Using FLEUR at the WC level, we have calculated the band gaps of 8 crystals of space group R32 that contain oxygen, and the table below sets them side by side. The geometries entering these calculations come from a prior relaxation with PBEsol. The column for the mean atomic mass requires no calculation, as it is given by the formula of each crystal.

```
crystal    band gap (eV)  mean atomic mass (u)
AlGaO3              4.01                  28.9
LaYAl2O6            4.52                  37.8
AlInO3              2.47                  38.0
GaInO3              1.65                  46.5
BaHfFe2O6           0.00                  52.4
KLiBi2O6            0.25                  56.0
CsLiBi2O6           0.00                  65.4
Hf2ZnHgO6           1.87                  71.9
```

Averaging over the 3 crystals that contain aluminium, we obtain a band gap of 3.67 eV, whereas the rest of the table gives 0.75 eV. On the whole, crystals with a larger band gap tend to have a lower mean atomic mass, although the trend is not without exceptions. Looking closely, Hf2ZnHgO6 and BaHfFe2O6 do not fit the pattern. The band gap is 1.87 eV for Hf2ZnHgO6 and 0.00 eV for BaHfFe2O6, while the mean atomic mass is 71.9 u for Hf2ZnHgO6 and 52.4 u for BaHfFe2O6, so the mean atomic mass of Hf2ZnHgO6 is higher. With WC, the calculated band gaps are usually smaller than those obtained in measurements.